# Elastic constant C11, Fermi velocity and elastic constant C12 across crystals of space group I4/mmm

For 12 crystals of space group I4/mmm we calculated the elastic constant C11, Fermi velocity and elastic constant C12 with PBE in CP2K, and the table collects those values.

```
crystal,C11 (GPa),mean Fermi velocity (×10⁵ m/s),C12 (GPa)
TaRe2,483.58,6.35,225.71
Al3Mo,159.67,3.23,174.25
NbW2,443.84,7.97,165.47
Al2Pt,166.67,9.63,156.26
TiW2,342.72,4.25,155.64
Al2Co,169.71,3.15,152.42
WGe2,304.86,4.64,115.72
TiAl3,193.20,4.61,81.88
Al2Cu,159.43,11.54,79.93
WAs2,129.55,4.65,52.61
Sn,51.82,15.01,45.72
Ga,55.57,15.59,43.39
```

A crystal with a higher elastic constant C12 here usually also has a higher elastic constant C11, though it isn't a strict rule. If you compare Al3Mo with WGe2, it goes against the trend. Al3Mo has the higher elastic constant C12 (174.25 GPa against 115.72 GPa), and still its elastic constant C11 (159.67 GPa) is lower than that of WGe2 (304.86 GPa). Likewise for Al2Pt and TiAl3: Al2Pt comes with the higher elastic constant C12 (156.26 GPa versus 81.88 GPa), and still the elastic constant C11 of Al2Pt is lower than that of TiAl3, 166.67 GPa as opposed to 193.20 GPa. The elastic constant C12 spans from 43.39 GPa for Ga up to 225.71 GPa for TaRe2. Compare Al2Pt and TiW2. Their elastic constant C12 is nearly the same, 156.26 GPa and 155.64 GPa, but their elastic constant C11 differs clearly, 166.67 GPa against 342.72 GPa.